## Values of maximum gap near the Fermi level, distance to the site's neighbours and change in volume per atom in point defects in crystals that contain silicon

The maximum gap near the Fermi level, distance to the site's neighbours and change in volume per atom of 6 point defects in crystals that contain silicon are given in the table. All of them were obtained from calculations with GFN1-xTB in tblite.

```
crystal  crystal structure                                                              defect  max. gap near the Fermi level (eV)  mean distance to neighbours (Å)  change in volume (%)
Si5GeN8               R-3m                                          Sb-doped, cell of 28 atoms                                 0.2                             2.17                  3.77
SiC                 Cmc2_1                   6.25% In, +2% biaxial strain in the (11-20) plane                                 2.0                             2.19                  1.11
Si4SnC5              I-4m2                                          As-doped, cell of 50 atoms                                 1.8                             2.27                  2.25
Si7Ge                  R3m  As-doped, +1% biaxial strain in the (0001) plane, cell of 32 atoms                                 0.2                             2.47                 -0.06
Si3Ge                  R3m                  12.5% As, +4.5% biaxial strain in the (0001) plane                                 0.2                             2.52                 -0.89
SiGe5                I-4m2                                          As-doped, cell of 30 atoms                                 0.2                             2.55                  0.30
```

As a rough guide, the crystals whose change in volume per atom is larger are mostly the ones whose distance to the site's neighbours is smaller. An example that does not fit is As-doped Si4SnC5, whose change in volume per atom of 2.25 % is larger than the 1.11 % of SiC with 6.25% In, while its distance to the site's neighbours, at 2.27 Å, is larger than the 2.19 Å of SiC with 6.25% In. The distance to the site's neighbours ranges from 2.17 Å for Sb-doped Si5GeN8 up to 2.55 Å for As-doped SiGe5.